**Crystals that contain strontium: volume per atom and density**

Listed below are the volume per atom and density of 13 crystals that contain strontium, as calculated with LDA in GPAW 26.7.0. The mean atomic mass is not a result of the calculations. It follows directly from the chemical formula.

| crystal | structure | volume per atom (Å³) | density (g/cm³) | mean atomic mass (u) |
|---|---|---|---|---|
| BaSr3Te4 | Pm-3m | 36.4 | 5.2 | 113.8 |
| SrMg | CsCl type | 33.6 | 2.8 | 56.0 |
| Sr2FeI6 | Fm-3m | 31.6 | 5.8 | 110.3 |
| Sr3SbN | Pm-3m | 26.2 | 5.0 | 79.7 |
| Sr2CaBiN | P4/mmm | 25.2 | 5.8 | 87.7 |
| Sr4ICl7 | Pm | 24.8 | 4.0 | 60.5 |
| SrLiP | P6_3/mmc | 20.9 | 3.3 | 41.8 |
| BaSr2Sn3O6 | C2 | 16.7 | 6.3 | 63.7 |
| SrHfGa10Fe2 | Pmmm | 16.2 | 7.9 | 76.8 |
| BaSrZrSnO6 | Pmmm | 13.6 | 6.5 | 53.1 |
| Sr2InSbO6 | P4/mmm | 13.2 | 6.4 | 50.8 |
| SrAs2O6 | P-31m | 12.2 | 5.0 | 37.1 |
| BaSrTi2O6 | P4/mmm | 11.9 | 5.8 | 41.7 |

Sorting by volume per atom brings out a trend: the mean atomic mass is mostly higher where the volume per atom is larger, even if not in every case. For SrMg and Sr2CaBiN the tendency is reversed: volume per atom 33.6 Å³ against 25.2 Å³, mean atomic mass 56.0 u against 87.7 u, so SrMg has the larger volume per atom but the lower mean atomic mass. Likewise, Sr4ICl7 has a larger volume per atom than SrHfGa10Fe2 (24.8 Å³ and 16.2 Å³, respectively), while its mean atomic mass is lower than that of SrHfGa10Fe2 (60.5 u against 76.8 u). A mean volume per atom of 13.5 Å³ is found for the 5 crystals that contain oxygen, and one of 26.9 Å³ for all others.